### Formation energy and density for a set of crystals that contain silver

Each row gives one of 16 crystals that contain silver. The columns hold the formation energy and density, as calculated with PET-MAD-S 1.6+D3(BJ) in UPET 0.3.1.

| crystal | formation energy (eV/atom) | density (g/cm³) |
|---|---|---|
| In2Ag2Te3Se (C2) | −0.38 | 5.92 |
| Al2Ag2TeSe3 (C2) | −0.63 | 5.15 |
| CsKAgSbCl6 (F-43m) | −1.52 | 3.44 |
| AgAuIBr (P3m1) | −0.25 | 7.33 |
| AgBiPCl (R3m) | −0.31 | 6.88 |
| AlGaAg2Se4 (I-4) | −0.62 | 5.37 |
| GaCd2AgS4 (I-42m) | −0.78 | 4.78 |
| K2AgSbCl6 (Fm-3m) | −1.47 | 2.98 |
| ScAg2SbS4 (P2/m) | −0.88 | 5.30 |
| AgGaS2 (I-42d) | −0.69 | 4.74 |
| ScAg2BiS4 (P2/m) | −0.93 | 6.04 |
| K4AgAuP2 (C2/m) | −0.54 | 4.04 |
| CuAg3Br4 (P-43m) | −0.48 | 5.31 |
| Ag4I3Cl (Pm-3m) | −0.46 | 6.59 |
| Ag5Br4F (I4/mmm) | −0.62 | 6.28 |
| La3AgSiS7 (P6_3) | −1.95 | 4.78 |

The density is highest for AgAuIBr, with 7.33 g/cm³. It is lowest for K2AgSbCl6, with 2.98 g/cm³. Crystals with a higher density mostly have a higher formation energy as well. The tendency has exceptions. ScAg2BiS4 has a higher density than K4AgAuP2, at 6.04 g/cm³ against 4.04 g/cm³. Yet its formation energy is lower, at −0.93 eV/atom against −0.54 eV/atom.